# Band gaps of crystals that contain titanium

For this report, 17 crystals that contain titanium were studied. Their band gaps, as calculated with rev-vdW-DF2+U in VASP 6.6.1, are shown in the table. Before these calculations, the crystal structures were relaxed with PBEsol, which is another method. The mean atomic mass is included for comparison. It is found from the formula rather than from the calculations.

| crystal | structure | mean atomic mass (u) | band gap (eV) |
|---|---|---|---|
| Hf2TiO6 | C222 | 55.6 | 4.442 |
| Hf3TiO8 | I-42m | 59.3 | 3.733 |
| HfTi3O8 | I-42m | 37.5 | 2.883 |
| TiO2 | P4_2/nmc | 26.6 | 2.832 |
| TiMnO3 | R-3 | 30.2 | 2.624 |
| BaTi2PbO6 | I4mm | 53.6 | 2.482 |
| SrTiAl2O6 | R32 | 28.5 | 1.956 |
| BaTiO3 | P6_3/mmc | 46.6 | 1.923 |
| RbTiCuP2 | P-4m2 | 51.8 | 0.853 |
| Rb2Ti2Cu2PN3 | Fmm2 | 46.7 | 0.726 |
| Rb2Ti2Cu2P3N | Fmm2 | 50.1 | 0.532 |
| Gd2TiCoO6 | Fm-3m | 51.7 | 0.000 |
| Pr2TiCoO6 | Fm-3m | 48.5 | 0.000 |
| Lu2TiCoO6 | Fm-3m | 55.3 | 0.000 |
| Hf2TiC2O | I4/mmm | 74.1 | 0.000 |
| TiIrO4 | Cmmm | 50.7 | 0.000 |
| La2TiCoO6 | Fm-3m | 48.1 | 0.000 |

No clear tendency links the mean atomic mass to the band gap in these results. A mean band gap of 0.000 eV is found for the 4 crystals that contain cobalt, while the other crystals have a mean of 1.922 eV. Although the mean atomic mass of Hf2TiO6 (55.6 u) is almost equal to that of Lu2TiCoO6 (55.3 u), the band gap differs clearly: 4.442 eV against 0.000 eV. The calculations describe the crystals as they would be, but they do not show whether all of them can be made. Some exist only on paper.